Table of work function and density of states near the Fermi level for films with (001) faces

Each row is one of 11 films with (001) faces. The columns give the work function and density of states near the Fermi level. These were calculated in CP2K 2026.2 with PBE.

| crystal | crystal structure | film | work function (eV) | DOS within 0.2 eV of the Fermi level (states/eV per atom) |
|---|---|---|---|---|
| Li2Ni3H5(001) | – | 9 Å, Li at the surface | 2.846 | 0.3 |
| Ta4N5(001) | I4/m | 8.6 Å | 3.164 | 0.4 |
| HfVN2(001) | Pmmn | 15.3 Å | 3.463 | 0.5 |
| Ta3SiGe5(001) | C2 | 6.8 Å | 4.358 | 0.7 |
| Al5CoCu(001) | – | 13 Å, Cu at the surface | 4.524 | 0.4 |
| NbIrGe(001) | Pnma | 7.5 Å | 4.535 | 0.6 |
| WSiGe(001) | C2/m | 6.1 Å | 4.638 | 0.6 |
| VNi2(001) | – | 8 Å, Ni at the surface | 4.718 | 1.4 |
| Au2Mo3(001) | – | 8 Å, Au at the surface | 5.147 | 0.9 |
| Ir(001) | fcc | 7.7 Å | 5.596 | 1.5 |
| Pt(001) | fcc | 17.9 Å | 5.638 | 1.9 |

The density of states near the Fermi level and the work function tend to rise together. A higher density of states near the Fermi level mostly goes with a larger work function. One exception is HfVN2(001). It has a higher density of states near the Fermi level than Al5CoCu(001) (0.5 states/eV per atom against 0.4 states/eV per atom), but a smaller work function (3.463 eV against 4.524 eV). The largest value of the work function is 5.638 eV, for Pt(001). The smallest is 2.846 eV, for Li2Ni3H5(001).